**Volume per atom and Young's modulus of crystals of two elements**

Using r2SCAN+rVV10 in VASP, we calculated the volume per atom and Young's modulus of 12 crystals of two elements, and the results are listed below.

```
crystal     structure  volume per atom (Å³)  Young's modulus (GPa)
RuSb2            Pnnm                21.325                    220
TiNi3      Cu3Au type                11.333                    282
HfC       zinc blende                15.752                    112
SiGe3           P-4m2                21.993                    143
WO3            P4/nmm                13.859                    255
NbRu3      Cu3Au type                14.446                    362
Ag3Hg      Cu3Au type                18.030                     73
BeBr2            Ibam                26.144                     19
Mg2Sn    antifluorite                25.648                     85
BN        zinc blende                 5.884                    903
NbO             Pm-3m                12.433                    402
BP              P-6m2                16.284                    115
```

The highest Young's modulus in the table belongs to BN (903 GPa). The lowest Young's modulus belongs to BeBr2 (19 GPa). On the whole, volume per atom and Young's modulus pull in opposite directions here: where the volume per atom is larger, the Young's modulus is usually lower. Exceptions exist. For RuSb2, the volume per atom is 21.325 Å³ and the Young's modulus 220 GPa, for HfC they are 15.752 Å³ and 112 GPa, so the volume per atom of RuSb2 is larger while its Young's modulus is higher.